# Crystals that contain palladium, with calculated density of states near the Fermi level and degree of spin polarisation near the Fermi level

This table holds calculated density of states near the Fermi level and degree of spin polarisation near the Fermi level for 14 crystals that contain palladium. The method was LDA, and the program Quantum ESPRESSO. The mean atomic mass requires no calculation of the kind described here. It is fixed by the formula.

```
crystal      structure  DOS within 0.2 eV of the Fermi level (states/eV per atom)  mean atomic mass (u)  degree of spin polarisation (%)
MnNiPdPt          Pmmm                                                        1.0                   104                             18.1
CdNiPd2           Pmm2                                                        1.0                    96                             36.0
VPd3        Cu3Au type                                                        1.1                    93                             91.3
Co3Pd4            C2/m                                                        1.0                    86                             72.2
ZnNiPd2           Pmm2                                                        0.9                    84                             31.3
CoNi2Pd3          C2/m                                                        1.3                    83                             73.4
NiPd              R-3m                                                        1.6                    83                             74.5
FePd         CsCl type                                                        1.5                    81                             85.1
Ni5Pd2            C2/m                                                        1.6                    72                             73.2
Fe4CoNiPd2         R3m                                                        1.1                    69                             71.1
Fe3CoNiPd         Amm2                                                        0.9                    65                             27.5
Fe4Co3Pd         Im-3m                                                        1.1                    63                             72.5
Mn6GaPdN2        Fm-3m                                                        1.1                    53                              1.5
MnPd3B2C2        P-6m2                                                        0.4                    52                             10.1
```

Of all entries, VPd3 has the highest degree of spin polarisation near the Fermi level (91.3 %) and Mn6GaPdN2 the lowest (1.5 %). The data show that a higher degree of spin polarisation near the Fermi level is usually found alongside a higher density of states near the Fermi level. One departure from this concerns Ni5Pd2 and VPd3. Although the density of states near the Fermi level of Ni5Pd2 is higher, at 1.6 states/eV per atom against 1.1 states/eV per atom, its degree of spin polarisation near the Fermi level is lower, at 73.2 % against 91.3 %. A further exception concerns Mn6GaPdN2 and ZnNiPd2. Mn6GaPdN2 has the higher density of states near the Fermi level of the two (1.1 states/eV per atom against 0.9 states/eV per atom), yet its degree of spin polarisation near the Fermi level is lower than that of ZnNiPd2 (1.5 % against 31.3 %). Averaged over the 3 crystals that contain manganese, the degree of spin polarisation near the Fermi level is 9.9 %, against 64.4 % for the remaining crystals.